Computed effective electron mass and mean nearest-neighbour distance of selected single layers that contain selenium

For 9 single layers that contain selenium, the effective electron mass and mean nearest-neighbour distance were calculated with LDA, using CP2K, and are listed in the table.

```json
[
  {"crystal": "BiSbTe2Se", "electron mass (mₑ)": 0.092, "mean nearest-neighbour distance (Å)": 2.9537},
  {"crystal": "BiSbTeSe2", "electron mass (mₑ)": 0.096, "mean nearest-neighbour distance (Å)": 2.8773},
  {"crystal": "SnSb2Te2Se2", "electron mass (mₑ)": 0.113, "mean nearest-neighbour distance (Å)": 2.9011},
  {"crystal": "GaSe", "electron mass (mₑ)": 0.145, "mean nearest-neighbour distance (Å)": 2.4188},
  {"crystal": "Ga2InTeSe2", "electron mass (mₑ)": 0.152, "mean nearest-neighbour distance (Å)": 2.5083},
  {"crystal": "InSe", "electron mass (mₑ)": 0.165, "mean nearest-neighbour distance (Å)": 2.6233},
  {"crystal": "In2SeS", "electron mass (mₑ)": 0.197, "mean nearest-neighbour distance (Å)": 2.5623},
  {"crystal": "AlSe", "electron mass (mₑ)": 0.330, "mean nearest-neighbour distance (Å)": 2.4343},
  {"crystal": "Al2SeS", "electron mass (mₑ)": 0.518, "mean nearest-neighbour distance (Å)": 2.3610}
]
```

Of all entries, BiSbTe2Se shows the smallest effective electron mass, 0.092 mₑ, while Al2SeS shows the largest, 0.518 mₑ. In most cases, a crystal whose effective electron mass is larger has a smaller mean nearest-neighbour distance. Compare In2SeS with GaSe: the effective electron mass is 0.197 mₑ for In2SeS and 0.145 mₑ for GaSe, so In2SeS has the larger effective electron mass. Its mean nearest-neighbour distance, however, is larger, 2.5623 Å against 2.4188 Å. Of the crystals listed, 4 contain tellurium. Their mean effective electron mass is 0.113 mₑ, compared with 0.271 mₑ for the others.